The maximum atomic spin moments of 9 crystals that contain manganese were calculated with LDA, using Quantum ESPRESSO 7.5, and are collected in the table. The geometries used here come from relaxations with r2SCAN. The mean atomic mass needs no calculation beyond the formula itself.

| crystal | structure | mean atomic mass (u) | max. spin moment of an atom (μB) |
|---|---|---|---|
| MnAl2 | P4/mmm | 36.30 | 1.262 |
| Mn2N | P-31m | 41.29 | 1.773 |
| Mn5Al4Ga | P4/mmm | 45.23 | 2.006 |
| BaSrMn2O6 | P-6m2 | 43.08 | 2.349 |
| La2MnNiO6 | Fm-3m | 48.74 | 2.497 |
| Mn3Fe3SbP2 | P-6 | 57.34 | 2.623 |
| MnIn2 | P4/mmm | 94.86 | 2.812 |
| MnCoPd6 | P4/mmm | 94.05 | 3.807 |
| RbMnBi | P4/nmm | 116.46 | 4.045 |

Of all the entries, RbMnBi has the largest maximum atomic spin moment, at 4.045 μB. The smallest is that of MnAl2, at 1.262 μB. On the whole, the mean atomic mass is higher where the maximum atomic spin moment is larger. Compare BaSrMn2O6 with Mn5Al4Ga: the maximum atomic spin moment is 2.349 μB and 2.006 μB respectively, so BaSrMn2O6 has the larger maximum atomic spin moment, yet its mean atomic mass is lower (43.08 u against 45.23 u).